# Computed values of density and volume per atom for crystals of space group Amm2

GPAW calculations at the r2SCAN level were carried out for 12 crystals of space group Amm2, and the resulting density and volume per atom are tabulated below.

| crystal | density (g/cm³) | volume per atom (Å³) |
|---|---|---|
| SrCa3Zn2N4 | 3.9 | 16.87 |
| Ti3NbSi8 | 4.4 | 14.40 |
| ZnCdCu4Ge2Se8 | 5.6 | 22.49 |
| SrCa3Zn2As4 | 3.6 | 29.17 |
| Cu6SbAsSe8 | 5.7 | 22.13 |
| Ti2NbCN2 | 6.2 | 10.13 |
| Ti3CoPd2Ge3 | 7.9 | 14.87 |
| Al3NiPtMo | 8.6 | 13.88 |
| SrCa3Zn2P4 | 2.8 | 26.98 |
| Cu8SbAs3 | 8.1 | 14.65 |
| ScInN2 | 6.5 | 12.03 |
| Zn4TeS3 | 4.7 | 21.55 |

- Among the crystals listed, Al3NiPtMo has the highest density, at 8.6 g/cm³, and SrCa3Zn2P4 the lowest, at 2.8 g/cm³.
- Where the volume per atom is larger, the density is, as a rule, lower.
- This tendency is not followed by ZnCdCu4Ge2Se8 and SrCa3Zn2N4. Although ZnCdCu4Ge2Se8 has the larger volume per atom (22.49 Å³ against 16.87 Å³), its density is higher (5.6 g/cm³ against 3.9 g/cm³).
- Density is given by the mean atomic mass divided by the volume per atom. For ZnCdCu4Ge2Se8, the larger volume per atom is more than offset by a mean atomic mass of 75.56 u, against 39.46 u for SrCa3Zn2N4, so ZnCdCu4Ge2Se8 is denser than SrCa3Zn2N4.
- No monotonic change of the density is observed down the group in the series SrCa3Zn2N4 3.9 g/cm³, SrCa3Zn2P4 2.8 g/cm³, SrCa3Zn2As4 3.6 g/cm³, in which only one element is changed.
- A close match in the volume per atom is found between Ti3NbSi8 and Cu8SbAs3 (14.40 Å³ and 14.65 Å³). Their densities, 4.4 g/cm³ and 8.1 g/cm³, are clearly apart.